# Calculated minimum direct gaps for crystals of space group R3m that contain phosphorus

I calculated the minimum direct gaps for 11 crystals of space group R3m that contain phosphorus with TPSS, using VASP, and put the results in the table below. The atomic positions and cells were relaxed with PBEsol first, and the calculations here were run on those structures. The mean atomic mass doesn't come out of the calculations at all. It is fixed by the formula.

| crystal | mean atomic mass (u) | minimum direct gap (eV) |
|---|---|---|
| AlGa2In2P5 | 55.1 | 1.1 |
| Al2GaIn2P5 | 50.8 | 1.3 |
| Al4InP5 | 37.8 | 2.2 |
| AlIn3P4 | 61.9 | 1.2 |
| Al3In2P5 | 46.5 | 1.8 |
| Ga4In3P7 | 60.0 | 0.9 |
| GaInP2 | 61.6 | 0.9 |
| Ga5As3P2 | 63.5 | 1.1 |
| AlBP2 | 24.9 | 1.7 |
| Al5As2P3 | 37.8 | 2.3 |
| B2PN | 16.7 | 1.4 |

Broadly, the crystals with a larger minimum direct gap are the ones with a lower mean atomic mass, though there are exceptions. One exception is Al4InP5 compared with B2PN: the minimum direct gap of Al4InP5 is larger (2.2 eV against 1.4 eV), but its mean atomic mass is higher, at 37.8 u against 16.7 u. The same thing happens with AlIn3P4 and Ga4In3P7. The minimum direct gap of AlIn3P4 is larger than that of Ga4In3P7 (1.2 eV vs. 0.9 eV), yet its mean atomic mass is higher (61.9 u vs. 60.0 u). Averaged over the 5 crystals that contain gallium, the minimum direct gap is 1.1 eV, compared with 1.8 eV for the others.